This table lists the maximum shift of a host atom, defect formation energy and outward shift of the neighbours of 10 potassium vacancies. All values were calculated with SevenNet-0+D3(BJ) in SevenNet 0.13.0.

\begin{tabular}{lrrrrr}
\hline
crystal & crystal structure & defect & max. shift of a host atom (Å) & defect formation energy (eV) & mean outward shift of neighbours (Å) \\
\hline
KTaO3 & cubic perovskite & K vacancy, cell of 34 atoms & 0.031 & 3.966 & 0.023 \\
K2AlF5 & P4/mmm & K vacancy, cell of 31 atoms & 0.191 & 5.203 & 0.074 \\
KCdSb & P4/nmm & K vacancy, cell of 23 atoms & 0.112 & 1.594 & -0.022 \\
K4Br2O & I4/mmm & K vacancy (14-fold site), cell of 34 atoms & 0.356 & 2.141 & 0.085 \\
K2NaAlF6 & Fm-3m & K vacancy, cell of 39 atoms & 0.099 & 5.292 & 0.073 \\
KMgF3 & cubic perovskite & K vacancy, cell of 39 atoms & 0.063 & 5.771 & 0.063 \\
KH & rock salt & K vacancy, cell of 31 atoms & 0.263 & 1.902 & 0.263 \\
K2GeF6 & P-3m1 & K vacancy, cell of 26 atoms & 0.162 & 5.910 & 0.037 \\
CsKF2 & P4/mmm & K vacancy, cell of 31 atoms & 0.316 & 3.832 & 0.296 \\
K4PtGeF12 & P-3m1 & K vacancy (site 2 of 2), cell of 35 atoms & 0.188 & 5.565 & 0.049 \\
\hline
\end{tabular}

There is a trend here. As the outward shift of the neighbours goes up, the maximum shift of a host atom tends to go up too. Expect some exceptions. Here is a case that breaks the rule. The K vacancy in K2NaAlF6 has an outward shift of the neighbours of 0.073 Å, the K vacancy in K2GeF6 one of 0.037 Å. So the outward shift of the neighbours is larger for the K vacancy in K2NaAlF6. Its maximum shift of a host atom is 0.099 Å, though, and that is smaller than 0.162 Å for the K vacancy in K2GeF6. Another exception is the K vacancy in KMgF3 compared with the K vacancy in KCdSb. The outward shift of the neighbours of the K vacancy in KMgF3 is larger (0.063 Å vs. -0.022 Å). Its maximum shift of a host atom, however, is smaller (0.063 Å vs. 0.112 Å). Which crystal has the largest outward shift of the neighbours? It is the K vacancy in CsKF2, at 0.296 Å. The smallest belongs to the K vacancy in KCdSb, at -0.022 Å. Each defect is neutral. The energy counts atoms as taken from or given to the pure elements.